For 7 crystals of space group C2/m, the effective hole masses were calculated with r2SCAN+rVV10 in VASP. The results are listed in the table below. Structural relaxation preceded the calculations and was done with r2SCAN. No calculation is involved in the mean atomic mass, which follows from the composition given by the formula.

| crystal | mean atomic mass (u) | hole mass (mₑ) |
|---|---|---|
| Sc5In2N7 | 39.5 | 0.890 |
| La2YAlO6 | 49.0 | 1.355 |
| La2LuAlO6 | 57.6 | 1.378 |
| YSc6InN8 | 36.6 | 0.402 |
| Mg2TaN3 | 45.3 | 0.512 |
| Y2Si2Se7 | 71.5 | 0.582 |
| KHgS | 90.6 | 1.524 |

The effective hole mass is largest for KHgS (1.524 mₑ) and smallest for YSc6InN8 (0.402 mₑ). As a rule, a larger effective hole mass goes with a higher mean atomic mass, though not in every case. La2YAlO6 and Y2Si2Se7 run against this tendency. Although the effective hole mass of La2YAlO6 is larger, 1.355 mₑ as against 0.582 mₑ, its mean atomic mass (49.0 u) is lower than that of Y2Si2Se7 (71.5 u).